## Computed lattice parameter b, density, formation energy and lattice parameter a for a set of crystals of space group P2/c that contain oxygen

For 11 crystals of space group P2/c that contain oxygen, the lattice parameter b, density, formation energy and lattice parameter a were calculated with HSE06 using the unnamed plane-wave code, and the results are given below.

```
crystal     b (Å)  density (g/cm³)  formation energy (eV/atom)  a (Å)
ScTaO4     5.6857            6.906                       −3.35  4.801
TaGaO4     5.5722            8.221                       −2.53  4.596
MgWO4      5.6850            6.892                       −2.45  4.691
TaInO4     5.7984            8.254                       −2.45  4.836
NbGaO4     5.5695            5.944                       −2.41  4.602
NbInO4     5.7910            6.260                       −2.33  4.844
MnWO4      5.7916            7.219                       −2.16  4.829
NbBiO4     5.6443            7.699                       −2.12  5.243
NbTlO4     5.9014            7.875                       −1.87  4.968
AlGaCu2O4  5.8438            5.705                       −1.80  5.923
CuWO4      5.5071            7.845                       −1.64  4.731
```

The largest lattice parameter b in the table is found for NbTlO4 (5.9014 Å), the smallest for CuWO4 (5.5071 Å). In general, a larger lattice parameter b goes with a larger lattice parameter a in this table, although the relation does not hold for every pair. One deviation is found for MnWO4 and NbBiO4. The lattice parameter b is 5.7916 Å for MnWO4 and 5.6443 Å for NbBiO4, while the lattice parameter a is 4.829 Å and 5.243 Å, so the lattice parameter a of MnWO4 is smaller despite its larger lattice parameter b. A further exception is found for TaGaO4 and CuWO4: the lattice parameter b of TaGaO4 is larger (5.5722 Å against 5.5071 Å), yet its lattice parameter a is smaller (4.596 Å against 4.731 Å). The series NbGaO4 5.5695 Å, NbInO4 5.7910 Å, NbTlO4 5.9014 Å differs only in one element, taken from successive periods of the same group. The lattice parameter b becomes larger at every step.